Table of band gap and electron affinity: films that contain selenium

The following table gives band gap and electron affinity for 7 films that contain selenium. These are calculated values, obtained with SIESTA 5.4.2 at the PW91 level. Before these calculations, all structures had been relaxed using PBE.

```
crystal            crystal structure    film  band gap (eV)  electron affinity (eV)
GeSe2(010)                      Fdd2  10.1 Å            1.0                     4.7
Sc2Se3(010)                     Pnma   7.6 Å            1.6                     4.6
GaTlTeSe(100)                 P4/mbm   4.2 Å            1.0                     4.4
Ge2SnTe2Se(010)                   Cm   8.5 Å            0.8                     3.9
Cd5Te2Se2S(11-20)                R3m   4.5 Å            2.2                     3.6
Zn5SeS4(11-20)                   R3m   7.8 Å            2.6                     3.5
MgZn2SeS2(11-20)                P3m1   4.0 Å            3.1                     2.9
```

The largest electron affinity belongs to GeSe2(010) (4.7 eV) and the smallest to MgZn2SeS2(11-20) (2.9 eV). There is a general tendency for the band gap to be smaller where the electron affinity is larger.

Compare Sc2Se3(010) with Ge2SnTe2Se(010): electron affinity 4.6 eV against 3.9 eV, band gap 1.6 eV against 0.8 eV. Here the larger electron affinity comes with a larger band gap, contrary to the tendency. Averaged over the 3 crystals that contain sulfur, the electron affinity is 3.3 eV. For the others the mean is 4.4 eV.